I calculated the band gap, ionisation energy and electron affinity of 6 films that contain antimony with revTPSS in VASP 6.6.1 and list the results in the table below. Before these calculations, I relaxed the crystal structures with a different method, PBE.

```
crystal	crystal structure	film	band gap (eV)	ionisation energy (eV)	electron affinity (eV)
AlGa2Sb2As(100)	Imm2	8.6 Å	0.550	4.7	4.2
B2SbAs(11-20)	R3m	7.2 Å	0.365	5.0	4.6
Al2SbAs(100)	P-4m2	10.6 Å	0.469	4.9	4.5
Al4SbAs2P(11-20)	R3m	10.2 Å	0.508	5.1	4.6
InAlSb2(11-20)	R3m	6.8 Å	0.173	4.8	4.6
AlInSbN3(100)	–	10 Å, Sb at the surface	1.868	5.1	3.2
```

Across the table, the electron affinity and the band gap broadly move in opposite directions. An exception: Al4SbAs2P(11-20) has a larger electron affinity than Al2SbAs(100) (4.6 eV against 4.5 eV), yet its band gap of 0.508 eV is larger than the 0.469 eV of Al2SbAs(100).